# Computed Debye temperature, elastic constant C11 and density for crystals that contain strontium

Below are 15 crystals that contain strontium with their Debye temperature, elastic constant C11 and density, calculated with MACE-MPA-0 using MACE.

```
crystal              elastic Debye temperature (K)  C11 (GPa)  density (g/cm³)
KSr2AsCl2 (P-6m2)                              198         44            3.094
Ba2SrZr3O9 (P-3m1)                             515        262            5.678
Sr2HfTiO6 (P4/mmm)                             562        301            6.224
Sr2RuSnO6 (Fm-3m)                              474        257            6.112
Sr2LaRuO6 (R-3)                                340        198            5.614
SrAl2 (cubic Laves)                            372         93            3.322
SrCaCu2O4 (P4/mmm)                             496        250            5.154
BaSrTaSnO6 (P4/mmm)                            418        232            7.085
Sr2ZrPbO6 (P4/m)                               442        188            6.351
SrCaNb2O6 (Fm-3m)                              526        356            5.087
SrMnPb2 (I4/mmm)                               133         47            7.537
SrCaTa2O6 (P4/mmm)                             408        363            7.370
BaSrBiSb5 (P4/mmm)                             126         55            6.963
Ba2SrRuO6 (R-3)                                216        131            5.756
SrZrO2 (R3m)                                   326        156            4.832
```

The elastic constant C11 mostly goes up with the Debye temperature. SrCaCu2O4 and SrCaTa2O6 go against this. SrCaCu2O4 has the higher Debye temperature (496 K against 408 K), yet its elastic constant C11 is lower (250 GPa against 363 GPa). By Debye temperature, Sr2HfTiO6 comes out on top with 562 K and BaSrBiSb5 at the bottom with 126 K. In the table, 11 crystals contain oxygen. Their mean Debye temperature is 429 K, compared with 207 K for the rest.